# Computed distance to the site's neighbours and change in volume per atom for point defects in crystals that contain cadmium

This brief covers 11 point defects in crystals that contain cadmium. Their distance to the site's neighbours and change in volume per atom, as listed in the table, were calculated with PBE+D3 in CP2K 2026.2.

| crystal | crystal structure | defect | mean distance to neighbours (Å) | change in volume (%) |
|---|---|---|---|---|
| HgCdTe2 | R3m | In-doped, cell of 28 atoms | 2.8727 | 0.80 |
| CdHgI4 | P-4m2 | 25% Te | 2.8385 | -4.70 |
| Cd2SeS | R-3m | As-doped, cell of 28 atoms | 2.7822 | 0.65 |
| BaCd2As2 | P-3m1 | 25% Al | 2.6880 | -1.62 |
| CdHgTeSe | R3m | Au-doped, cell of 28 atoms | 2.6788 | -1.41 |
| Cd3Hg2Te5 | I-4m2 | 20% As | 2.6370 | -4.77 |
| CdTe | zinc blende | As-doped, cell of 32 atoms | 2.5969 | -1.53 |
| Cd2PCl | R3m | S-doped, +2.4% biaxial strain in the (0001) plane, cell of 28 atoms | 2.5938 | -0.13 |
| Cd2HgTe2Se | P3m1 | 12.5% As | 2.5795 | -2.36 |
| Cd5HgTe3S3 | P3m1 | P-doped, cell of 36 atoms | 2.4992 | -2.08 |
| CdSn5O6 | Pmm2 | Sb-doped, cell of 24 atoms | 2.1454 | -1.34 |

Among the crystals listed, In-doped HgCdTe2 has the largest change in volume per atom (0.80 %) and Cd3Hg2Te5 with 20% As the smallest (-4.77 %). No clear relation between change in volume per atom and distance to the site's neighbours is evident in this table.